Computed elastic constant C44, longitudinal speed of sound, maximum zone-centre phonon frequency without LO shift and mean nearest-neighbour distance for a set of crystals that contain sulfur

Listed below are the elastic constant C44, longitudinal speed of sound, maximum zone-centre phonon frequency without LO shift and mean nearest-neighbour distance of 16 crystals that contain sulfur, each of them calculated at the SevenNet-0 level with SevenNet.

| crystal | C44 (GPa) | longitudinal speed of sound (km/s) | max. phonon at Γ, no LO shift (cm⁻¹) | mean nearest-neighbour distance (Å) |
|---|---|---|---|---|
| Ni3SO6 (R3) | 64.1 | 7.0 | 796 | 1.80 |
| Ni2CuS4 (spinel) | 39.0 | 5.7 | 450 | 2.27 |
| Zn4CdS5 (I-4m2) | 35.8 | 5.0 | 289 | 2.39 |
| ZrHfSnS6 (P3m1) | 29.8 | 4.8 | 279 | 2.67 |
| Mg6ZnS7 (R-3m) | 29.4 | 6.3 | 318 | 2.60 |
| ZnS (wurtzite) | 26.8 | 5.3 | 297 | 2.36 |
| Mg3Se2S (I-4m2) | 25.4 | 5.0 | 318 | 2.54 |
| ZnAg2GeS4 (I-42m) | 19.4 | 4.0 | 326 | 2.36 |
| Li2CdSnS4 (I-42m) | 19.2 | 4.0 | 319 | 2.45 |
| Nd2CuS4 (I4/mmm) | 14.2 | 4.9 | 433 | 2.53 |
| VSn3TeS7 (R3m) | 13.9 | 3.4 | 277 | 2.51 |
| YAgSO (R3m) | 13.7 | 4.1 | 323 | 2.45 |
| Hg3Se2S (I-4m2) | 13.5 | 2.8 | 211 | 2.66 |
| Cd6SeS5 (P3m1) | 10.5 | 3.7 | 273 | 2.58 |
| ZnAg2PbS4 (I-42m) | 9.8 | 3.5 | 258 | 2.44 |
| Cs2Sc2SO3 (R-3m) | 8.3 | 4.3 | 789 | 2.47 |

The highest longitudinal speed of sound in the table is found for Ni3SO6, namely 7.0 km/s, and the lowest for Hg3Se2S, namely 2.8 km/s. The longitudinal speed of sound and the elastic constant C44 broadly move together in this set, so that crystals with a higher longitudinal speed of sound mostly show a higher elastic constant C44 as well. An exception can be seen in Cs2Sc2SO3 compared with VSn3TeS7, since Cs2Sc2SO3 has a higher longitudinal speed of sound (4.3 km/s as opposed to 3.4 km/s) but a lower elastic constant C44 (8.3 GPa as opposed to 13.9 GPa). Another case runs against the trend. Although the longitudinal speed of sound of Mg3Se2S is higher than that of ZrHfSnS6 (5.0 km/s versus 4.8 km/s), the elastic constant C44 of Mg3Se2S is lower, at 25.4 GPa compared with 29.8 GPa.